## Fermi velocity and density of states near the Fermi level of crystals that contain palladium

For 11 crystals that contain palladium, the Fermi velocity and density of states near the Fermi level were calculated with rSCAN, using GPAW. The results are given in the following table. The crystal structures had been relaxed beforehand with PBEsol. The mean atomic mass given in the table was not a result of the calculations but followed directly from the chemical formula.

```
crystal,mean atomic mass (u),mean Fermi velocity (×10⁵ m/s),DOS within 0.2 eV of the Fermi level (states/eV per atom)
Ni2Pd (CdI2 type),74.60,3.07,1.240
CoPd (WC type),82.68,3.81,0.886
TiPd (CsCl type),77.14,3.83,1.416
CoPd (R-3m),82.68,3.90,1.015
CoPd (CsCl type),82.68,4.25,0.819
HfAlPd2 (Heusler),104.58,4.89,0.550
LaCdCuPd (F-43m),105.32,5.72,0.511
ScAlPd2 (Heusler),71.19,6.69,0.451
NiPdSiGe (P4mm),66.46,6.93,0.272
Li2InPd (F-43m),58.78,9.40,0.349
CuAgPdSn (F-43m),99.14,11.09,0.303
```

A tendency was apparent for the Fermi velocity to be lower in crystals whose density of states near the Fermi level was higher. This did not hold for TiPd and Ni2Pd. The density of states near the Fermi level of TiPd, 1.416 states/eV per atom, exceeded that of Ni2Pd, 1.240 states/eV per atom, but the Fermi velocity of TiPd was higher, at 3.83 ×10⁵ m/s against 3.07 ×10⁵ m/s. The highest Fermi velocity in the table was found for CuAgPdSn (11.09 ×10⁵ m/s), the lowest for Ni2Pd (3.07 ×10⁵ m/s).